In the following table I have gathered the band gaps of 8 crystals that contain magnesium, which were obtained from B3LYP calculations carried out in the unnamed code. For the structures, I used geometries that had been relaxed earlier with PBEsol. While the other values come from the calculations, the mean atomic mass is fixed by the formula of each crystal.

| crystal | structure | band gap (eV) | mean atomic mass (u) |
|---|---|---|---|
| Mg3Zn2O5 | I4/mmm | 4.5 | 28 |
| MgZnO2 | P3m1 | 3.8 | 30 |
| MgGaInO4 | R3m | 4.0 | 39 |
| MgZn3S4 | P3m1 | 3.9 | 44 |
| La2MgMnO6 | R-3 | 4.4 | 45 |
| Mg3HgTe3S | Pmm2 | 2.3 | 86 |
| MgHg4S5 | I-4m2 | 1.2 | 99 |
| MgPb3Te2Se2 | R3m | 1.4 | 132 |

Crystals with a larger band gap tend to have a lower mean atomic mass, although this is a general tendency and not a strict rule. La2MgMnO6 does not follow this trend, however: its band gap is larger than that of MgZnO2 (4.4 eV against 3.8 eV), yet its mean atomic mass, 45 u, is higher than the 30 u of MgZnO2. A mean band gap of 4.2 eV is found for the 4 crystals that contain oxygen, against 2.2 eV for all the others.